# Density and formation energy for a set of crystals that contain niobium

For 10 crystals that contain niobium I computed the density and formation energy with r2SCAN+rVV10 in the unnamed plane-wave code, and the results are collected in the table below.

```
crystal,density (g/cm³),formation energy (eV/atom)
NbSi6C7 (R3m),3.8,-0.2231
Ta6NbC7 (Immm),13.5,-0.7500
NbAlRh2 (P4/mmm),9.4,-0.8306
NbMoS4 (C2/m),4.7,-1.1683
HfNbV2N4 (P3m1),9.1,-1.3838
MgNb2S4 (Pnnm),4.5,-1.5335
Li2MgNb2O7 (I4/mmm),4.1,-2.6502
SrMgNb2Pb2O9 (P-3m1),7.4,-2.6576
NaLiTaNbO6 (R3),5.9,-2.8604
Sr3TaNb2O9 (P-3m1),6.6,-3.1731
```

Looking at the density, the extremes are Ta6NbC7 at 13.5 g/cm³ and NbSi6C7 at 3.8 g/cm³. In this table the formation energy and the density show no clear relation to each other.